Crystals of three elements: elastic constant C13, maximum zone-centre phonon frequency without LO shift and transverse speed of sound

For 7 crystals of three elements we compute the elastic constant C13, maximum zone-centre phonon frequency without LO shift and transverse speed of sound with PET-MAD-S 1.6, using UPET, and collect the results in the table below. The calculations do not produce the mean atomic mass. We obtain it from the formula.

| crystal | C13 (GPa) | max. phonon at Γ, no LO shift (cm⁻¹) | mean atomic mass (u) | transverse speed of sound (km/s) |
|---|---|---|---|---|
| Ta2NbN3 (P-6) | 116 | 689 | 83 | 3.75 |
| TiRuGe (P4/nmm) | 104 | 334 | 74 | 3.15 |
| Sc4InN5 (I4/m) | 104 | 548 | 36 | 5.19 |
| YSc2N3 (I4/mmm) | 72 | 585 | 37 | 5.42 |
| Ag3SI (R3) | 34 | 255 | 97 | 1.22 |
| CuAgBr2 (R3m) | 33 | 172 | 83 | 0.86 |
| SnPb4Te5 (I4/mmm) | 5 | 115 | 159 | 1.63 |

The elastic constant C13 spans a range from 5 GPa for SnPb4Te5 to 116 GPa for Ta2NbN3. The table shows a general tendency for the elastic constant C13 to rise as the maximum zone-centre phonon frequency without LO shift rises. Compare YSc2N3 with TiRuGe. The maximum zone-centre phonon frequency without LO shift of YSc2N3 is higher (585 cm⁻¹ against 334 cm⁻¹), while its elastic constant C13 is lower (72 GPa against 104 GPa). For the 3 crystals that contain nitrogen, the elastic constant C13 averages 97 GPa. The remaining crystals average 44 GPa.